Minimum direct gap and density calculated for crystals that contain arsenic

Using CP2K, we computed the minimum direct gap and density of 7 crystals that contain arsenic at the PBE+D4 level. The results are listed in the table. Unlike the other columns, the mean atomic mass does not result from the calculations and is obtained from the formula alone.

| crystal | structure | mean atomic mass (u) | minimum direct gap (eV) | density (g/cm³) |
|---|---|---|---|---|
| AlGa4As3P2 | R3m | 59.26 | 0.825 | 4.521 |
| AlGa2As3 | P3m1 | 65.20 | 0.729 | 4.716 |
| Al3SbAs2 | I-4m2 | 58.76 | 1.199 | 3.930 |
| In5AsP4 | I-4m2 | 77.29 | 0.334 | 4.866 |
| Ga6Sb3AsP2 | Pmm2 | 76.71 | 0.146 | 5.146 |
| Al2AsP | P-4m2 | 39.96 | 1.491 | 3.088 |
| AlBAs2 | P-4m2 | 46.91 | 0.681 | 4.344 |

A higher mean atomic mass is, for most of the crystals, accompanied by a higher density. For Al3SbAs2 and AlBAs2 the trend is reversed: Al3SbAs2 has the higher mean atomic mass of the two (58.76 u against 46.91 u), while its density is lower (3.930 g/cm³ against 4.344 g/cm³).

The lower density of Al3SbAs2 despite its heavier atoms follows from the room they occupy: the volume per atom is 24.8 Å³, against 17.9 Å³ for AlBAs2. As density equals the mean atomic mass divided by the volume per atom, the larger volume outweighs the larger mass. The mean density is 4.794 g/cm³ among the 3 crystals that contain gallium and 4.057 g/cm³ among the remaining ones. With a density of 5.146 g/cm³, Ga6Sb3AsP2 stands at the upper end of the range, while Al2AsP, at 3.088 g/cm³, marks the lower end.